Below, 13 sheets that contain tellurium are compared by their mean nearest-neighbour distance, layer spacing and energy above the bulk. Every entry is a calculated result, obtained with MACE-MPA-0+D3(BJ) in MACE.

| crystal | form | mean nearest-neighbour distance (Å) | layer spacing (Å) | energy above the bulk (J/m²) |
|---|---|---|---|---|
| Mo3Te2S4 | 2 layers | 2.48 | 6.4458 | 0.55 |
| W2Mo2TeSe7 | 2 layers | 2.54 | 6.6215 | 0.51 |
| Mo3Te2Se3S | 2 layers | 2.53 | 6.7397 | 0.50 |
| Ga4TeSeS2 | 2 layers | 2.44 | 7.9862 | 0.33 |
| In4Te2SeS | 2 layers | 2.67 | 8.7989 | 0.28 |
| InSb3Te3Se3 | 2 layers | 2.86 | 9.6018 | 0.42 |
| BiSbTeSe2 | 3 layers | 2.91 | 9.6359 | 0.40 |
| InSbTe2Se | 2 layers | 2.92 | 9.6618 | 0.47 |
| Bi2Sb2Te3Se3 | 2 layers | 2.92 | 9.7873 | 0.44 |
| Sb4AsTe4Br | 2 layers | 2.91 | 9.8593 | 0.43 |
| Sb4Te5Se | 2 layers | 3.00 | 9.8854 | 0.48 |
| Y2Bi2Te3Se3 | 2 layers | 2.94 | 10.0913 | 0.46 |
| Bi3SbTe5Se | 2 layers | 3.01 | 10.1132 | 0.45 |

The energy above the bulk ranges from 0.28 J/m² for In4Te2SeS to 0.55 J/m² for Mo3Te2S4. No clear trend connects the energy above the bulk with the layer spacing here. The 3 crystals that contain molybdenum have a mean energy above the bulk of 0.52 J/m². For the others, the mean is 0.42 J/m².